Crystals that contain gold and their minimum direct gap, volume per atom and density

Calculations with PBEsol in Quantum ESPRESSO 7.5 provide the minimum direct gap, volume per atom and density of 13 crystals that contain gold, which are given in the table below. Of the quantities listed, only the mean atomic mass is obtained from the formula rather than from the calculations.

```
crystal                minimum direct gap (eV)  mean atomic mass (u)  volume per atom (Å³)  density (g/cm³)
CsAuTe (Pmma)                              1.1                152.49                38.274            6.616
Sr2LiAuO4 (P4/mmm)                         1.3                 55.39                13.658            6.735
CuAuRe2O8 (I-4)                            0.7                 63.41                12.850            8.194
Ba2AuP (Heusler)                           0.7                125.65                29.213            7.142
HfAlAu (half-Heusler)                      0.7                134.15                19.978           11.150
RbLaAu4O8 (I-4)                            1.7                 81.45                14.380            9.405
LiAu7O4 (C2/m)                             0.4                120.81                16.514           12.148
Cs3AuSe (P6_3/mmc)                         1.9                134.93                52.453            4.272
RbAuTe (Pmma)                              0.9                136.68                35.366            6.417
Ba2AuClO2 (R-3m)                           2.3                 89.85                25.482            5.855
Li6InAuS4 (R-3)                            1.4                 40.14                18.000            3.703
NaAuCl4 (P2_1/c)                           1.4                 60.29                25.324            3.954
LaAuO2 (Pnnm)                              2.2                 91.97                16.571            9.216
```

The volume per atom is largest for Cs3AuSe, at 52.453 Å³, and smallest for CuAuRe2O8, at 12.850 Å³. On the whole, the crystals with the larger volume per atom are also those with the higher mean atomic mass.

An exception is NaAuCl4. Its volume per atom of 25.324 Å³ exceeds the 16.514 Å³ of LiAu7O4, but its mean atomic mass, 60.29 u, is lower than that of LiAu7O4, 120.81 u. Separating the 6 crystals that contain oxygen from the others gives mean volumes per atom of 16.576 Å³ and 31.230 Å³, respectively.